## Calculated band gap and effective electron mass for crystals that contain oxygen

Calculated values of band gap and effective electron mass for 8 crystals that contain oxygen follow. Method: PBEsol, program: VASP.

```
crystal	band gap (eV)	electron mass (mₑ)
Mg3Zn3SeO5 (R32)	0.83	0.2
HfSiGe2O8 (Immm)	2.33	0.3
KCaZrBiO6 (F-43m)	1.61	0.3
LuAlSi2O7 (C2/c)	4.30	0.4
Sc2Al5InO12 (R3)	4.17	0.5
Zr3SnO8 (Immm)	2.52	0.6
Sc2ZrO5 (Cmc2_1)	4.38	1.6
ZrHf2SiO8 (P-42m)	3.88	1.8
```

A larger band gap tends to go with a larger effective electron mass in this set. LuAlSi2O7 and Zr3SnO8 go against this: LuAlSi2O7 has the larger band gap (4.30 eV against 2.52 eV), yet its effective electron mass is smaller, 0.4 mₑ against 0.6 mₑ. Of all entries, Sc2ZrO5 reaches the largest band gap (4.38 eV), while Mg3Zn3SeO5 has the smallest (0.83 eV). A pair close in band gap is LuAlSi2O7 and Sc2ZrO5 (4.30 eV, 4.38 eV). Their effective electron masses are 0.4 mₑ and 1.6 mₑ.